Calculations with PBE in SIESTA gave the net spin moment per atom and mean nearest-neighbour distance listed here. The table holds 6 films with (100) faces.

| crystal | crystal structure | film | net moment per atom (μB) | mean nearest-neighbour distance (Å) |
|---|---|---|---|---|
| VO2(100) | P4_2/mnm | 9.1 Å | 0.3 | 1.848 |
| AlCoNi3Pt(100) | – | 13 Å, Al at the surface | 0.6 | 2.502 |
| VPt3(100) | I4/mmm | 3.8 Å | 0.2 | 2.564 |
| CoNi3PtRu(100) | – | 13 Å, Ru at the surface | 0.8 | 2.512 |
| AlCo2Ni(100) | I4/mmm | 5.3 Å | 0.8 | 2.472 |
| CoCu2(100) | I4/mmm | 3.7 Å | 0.6 | 2.401 |

Consider the 3 crystals that contain nickel. On average their net spin moment per atom is 0.7 μB. The remaining crystals average 0.4 μB. Sorting by mean nearest-neighbour distance gives no clear order in net spin moment per atom. The two look unrelated in this set.